Results for crystals that contain indium: bulk modulus and band gap

In the unnamed code, we ran PBEsol calculations on 12 crystals that contain indium. The table holds the resulting bulk modulus and band gap.

```
crystal         structure  bulk modulus (GPa)  band gap (eV)
InFe3C              Pm-3m               229.5          0.000
NbMnInCo            F-43m               204.5          0.000
Sc3In2N5             C2/m               198.5          1.364
Al3InN4             P-43m               182.3          2.462
AlGaInN3               Cc               174.1          1.665
YSc2InO6               R3               167.9          3.878
In2CuAu3             P4mm               113.7          0.000
In4SbAsP2            Pmm2                56.4          0.000
Ga3InSb2As2            Cm                55.9          0.000
Ga4In4Bi3SbAs4        R3m                49.0          0.000
In3BiS6            P2_1/m                31.2          1.491
GaInF6                R-3                25.8          4.490
```

With 229.5 GPa, the bulk modulus of InFe3C is the highest in this table. The bulk modulus of GaInF6, 25.8 GPa, is the lowest. If you sort the crystals by bulk modulus, the band gap column shows no clear pattern. The 3 crystals that contain arsenic have a mean bulk modulus of 53.8 GPa, the others one of 147.5 GPa.

Keep in mind that PBEsol usually gives band gaps that are smaller than measured.